### Films that contain sulfur compared by band gap, surface energy, ionisation energy and electron affinity

The table lists the band gap, surface energy, ionisation energy and electron affinity of 13 films that contain sulfur, calculated with PBE in CP2K 2026.2.

\begin{tabular}{lrrrrrr}
\hline
crystal & crystal structure & film & band gap (eV) & surface energy (J/m²) & ionisation energy (eV) & electron affinity (eV) \\
\hline
MgPbSeS(11-20) & R3m & 4.0 Å & 2.5 & 0.199 & 5.332 & 2.8 \\
CdZnS2(11-20) & R3m & 4.0 Å & 2.4 & 0.263 & 6.164 & 3.7 \\
Cd2SeS(11-20) & P3m1 & 6.4 Å & 1.9 & 0.290 & 5.933 & 4.1 \\
Cd3TeSeS(100) & Imm2 & 4.4 Å & 1.7 & 0.208 & 5.423 & 3.7 \\
AgGaS2(110) & I-42d & 8.2 Å & 1.6 & 0.349 & 5.887 & 4.2 \\
Pb5TeS4(11-20) & R-3m & 4.3 Å & 1.6 & 0.183 & 4.755 & 3.1 \\
CdS(11-20) & NiAs type & 7.6 Å & 1.5 & 0.216 & 6.274 & 4.7 \\
ScTlS2(11-20) & P6\_3/mmc & 9.5 Å & 1.5 & 0.506 & 4.281 & 2.8 \\
SrCaTeS(11-20) & R3m & 6.6 Å & 1.2 & 0.686 & 3.974 & 2.7 \\
Sb2As2Te3S3(010) & C2/m & 8.0 Å & 1.2 & 0.118 & 4.954 & 3.8 \\
CdHg4S5(100) & I-4m2 & 6.4 Å & 0.9 & 0.246 & 5.613 & 4.7 \\
Sn2SeS(11-20) & R-3m & 8.4 Å & 0.9 & 0.177 & 4.677 & 3.8 \\
ZnS(10-10) & P6\_3mc & 4.4 Å & 0.7 & 0.748 & 4.933 & 4.2 \\
\hline
\end{tabular}

The data give no clear link between the surface energy and the band gap. Of all entries, ZnS(10-10) has the highest surface energy, at 0.748 J/m², and Sb2As2Te3S3(010) the lowest surface energy, at 0.118 J/m².